The 17 films that contain gallium in the table are listed with their minimum direct gap, electron affinity, ionisation energy and surface energy. These were obtained from calculations with PBEsol in VASP 6.6.1.

```
crystal            crystal structure    film  minimum direct gap (eV)  electron affinity (eV)  ionisation energy (eV)  surface energy (J/m²)
Ga3As2P(11-20)                  P3m1   3.9 Å                      1.8                   3.739                     5.3                  0.590
Al2GaInSb2P2(010)                 Cm   6.2 Å                      0.7                   4.515                     5.0                  0.538
AlGaO3(100)                     C2/m   5.8 Å                      3.1                   3.763                     6.9                  0.728
Ga3InAs4(010)                     Cm   6.1 Å                      0.8                   4.469                     5.3                  0.582
GaN(110)                 zinc blende  11.1 Å                      1.6                   4.249                     5.8                  1.951
Ga3In2P5(11-20)                  R3m   5.9 Å                      0.6                   4.896                     5.3                  0.780
GaIn2P3(100)                    Imm2   6.1 Å                      0.9                   4.757                     5.2                  0.769
Ga2AsP(110)                    I-42d   9.8 Å                      1.1                   4.361                     5.1                  0.799
GaSb(10-10)                 wurtzite   7.5 Å                      0.6                   4.093                     4.6                  0.467
Al2GaN3(11-20)                 P-3m1   5.8 Å                      0.2                   4.445                     4.7                  2.707
GaInP2(11-20)                   P3m1  10.0 Å                      1.5                   3.959                     5.3                  0.614
Al2Ga3Sb5(100)                  Imm2   4.3 Å                      1.2                   3.826                     5.0                  0.502
Al4GaAs5(100)                   Imm2   8.0 Å                      1.1                   4.244                     5.3                  0.787
ScAlGaN3(11-20)                 P3m1   4.8 Å                      1.5                   3.122                     4.5                  1.791
GaAlAs2(11-20)                  P3m1   4.0 Å                      1.9                   3.793                     5.7                  0.595
Al4GaSb4P(11-20)                 R3m   8.5 Å                      1.1                   4.243                     4.9                  0.576
GaCuSe2(110)                   I-42d   3.9 Å                      1.9                   3.743                     5.6                  0.367
```

Highest value of electron affinity: Ga3In2P5(11-20), 4.896 eV. Lowest value: ScAlGaN3(11-20), 3.122 eV. A larger minimum direct gap generally goes with a smaller electron affinity.

An exception: Ga2AsP(110), with a larger minimum direct gap than GaSb(10-10) (1.1 eV against 0.6 eV), has an electron affinity of 4.361 eV, which is larger than the 4.093 eV of GaSb(10-10). Likewise, GaAlAs2(11-20) has a larger minimum direct gap than ScAlGaN3(11-20) (1.9 eV vs. 1.5 eV) and nevertheless a larger electron affinity (3.793 eV vs. 3.122 eV). The 5 crystals that contain indium have a mean electron affinity of 4.519 eV. The others have a mean of 3.968 eV.